For 12 crystals of space group R3m, the table gives the band gaps. The values come from calculations with G0W0@PBE, carried out in ABINIT. Before these calculations, the structures were relaxed with PBEsol. The column of mean atomic masses is taken from the formulas rather than computed.

| crystal | mean atomic mass (u) | band gap (eV) |
|---|---|---|
| CsGeBr3 | 89.1 | 1.2 |
| KBrO3 | 33.4 | 6.2 |
| MgTiO3 | 24.0 | 3.3 |
| PbTiO3 | 60.6 | 3.7 |
| SrTiO3 | 36.7 | 3.5 |
| CaTiO3 | 27.2 | 4.1 |
| KNbO3 | 36.0 | 3.4 |
| CsGeCl3 | 62.4 | 2.5 |
| CsGeI3 | 117.2 | 0.8 |
| Si3Sn | 50.7 | 0.6 |
| RbGeI3 | 107.8 | 0.7 |
| KClO3 | 24.5 | 8.5 |

- The mean atomic mass and the band gap broadly run in opposite directions.
- The tendency does not hold for CsGeBr3 and Si3Sn. Although the mean atomic mass is higher for CsGeBr3, at 89.1 u compared with 50.7 u, its band gap of 1.2 eV is larger than the 0.6 eV of Si3Sn.
- In the series MgTiO3 3.3 eV, CaTiO3 4.1 eV, SrTiO3 3.5 eV, in which one element descends its group, the band gap rises at some steps and falls at others.